**Calculated mean nearest-neighbour distance, density and formation energy of crystals that contain sulfur**

Values of mean nearest-neighbour distance, density and formation energy are given for 19 crystals that contain sulfur. All were calculated with PBE+D3(BJ) in the unnamed code.

| crystal | mean nearest-neighbour distance (Å) | density (g/cm³) | formation energy (eV/atom) |
|---|---|---|---|
| TaPt3Se6S2 (Pm) | 2.4587 | 8.90 | -0.47 |
| WSeS (P6_3mc) | 2.4515 | 8.80 | -0.76 |
| W2TeS3 (P3m1) | 2.4660 | 8.65 | -0.69 |
| Pt3SnSe7S (P3m1) | 2.5559 | 8.54 | -0.39 |
| TiPt3Se7S (Pm) | 2.4736 | 8.35 | -0.53 |
| Re2Mo2Te3Se2S3 (Cm) | 2.4881 | 8.27 | -0.39 |
| Hf4SeS7 (P3m1) | 2.5476 | 6.39 | -1.65 |
| ReMo3Se2S6 (P-6m2) | 2.4197 | 6.38 | -0.77 |
| NbW2MoS8 (Pmm2) | 2.4105 | 6.38 | -1.02 |
| V2W2SeS7 (Pm) | 2.3681 | 6.19 | -0.92 |
| PtSnS4 (P-3m1) | 2.4865 | 6.08 | -0.50 |
| HfSnSe2S2 (Cm) | 2.6052 | 6.03 | -0.97 |
| WMo3S8 (Cm) | 2.4007 | 5.84 | -1.00 |
| TiPtS4 (P2/m) | 2.4078 | 5.64 | -0.86 |
| VGaSe2S2 (P-6m2) | 2.4710 | 5.13 | -0.43 |
| Ga4Te2SeS (P3m1) | 2.4945 | 5.06 | -0.43 |
| ZrTiSe2S2 (P3m1) | 2.5516 | 4.73 | -1.36 |
| ZrVS4 (P-3m1) | 2.4608 | 3.93 | -1.24 |
| NaGaS2 (P-6m2) | 2.4660 | 2.72 | -0.29 |

Across the table, the formation energy ranges from -1.65 eV/atom for Hf4SeS7 to -0.29 eV/atom for NaGaS2. In this set, the formation energy shows no clear dependence on the mean nearest-neighbour distance.

The 3 crystals that contain gallium have a mean formation energy of -0.38 eV/atom, the remaining ones a mean of -0.84 eV/atom. Pt3SnSe7S and ZrTiSe2S2 have nearly the same mean nearest-neighbour distance (2.5559 Å and 2.5516 Å), but their formation energy differs clearly: -0.39 eV/atom and -1.36 eV/atom.